### Maximum atomic spin moment and gap between filled and empty levels of point defects in crystals that contain magnesium, a worked exercise

For this exercise we take 7 point defects in crystals that contain magnesium and tabulate their maximum atomic spin moment and gap between filled and empty levels. Every value was calculated with LDA, using SIESTA 5.4.2. It should be borne in mind that the atomic positions and cell shapes come from a prior relaxation with PBE+D3(BJ).

| crystal | crystal structure | defect | max. spin moment of an atom (μB) | gap between filled and empty levels (eV) |
|---|---|---|---|---|
| Mg3Cl5F | P3m1 | Cl interstitial, cell of 37 atoms | 0.5 | 0.586 |
| CaMgCl4 | C2/m | O-doped, cell of 36 atoms | 0.7 | 0.577 |
| MgPbI4 | P-3m1 | I vacancy (next to 3 Pb), cell of 23 atoms | 0.2 | 0.127 |
| MgCl2 | R-3m | Mg vacancy, +2% biaxial strain in the (0001) plane, cell of 35 atoms | 0.3 | 0.000 |
| MgAl2SiO6 | P-3m1 | Mg vacancy, cell of 39 atoms | 0.3 | 0.000 |
| MgI2 | CdI2 type | Mg vacancy, cell of 26 atoms | 0.0 | 0.000 |
| MgPbO2 | P4mm | O vacancy, cell of 31 atoms | 0.0 | 0.000 |

The gap between filled and empty levels and the maximum atomic spin moment broadly rise together: the crystals with a larger gap between filled and empty levels are, for the most part, those with a larger maximum atomic spin moment. Compare the I vacancy in MgPbI4 with the Mg vacancy in MgCl2. The gap between filled and empty levels of the I vacancy in MgPbI4 is larger (0.127 eV against 0.000 eV), while its maximum atomic spin moment is smaller (0.2 μB against 0.3 μB). The 3 crystals that contain chlorine have a mean maximum atomic spin moment of 0.5 μB, while the others average 0.1 μB.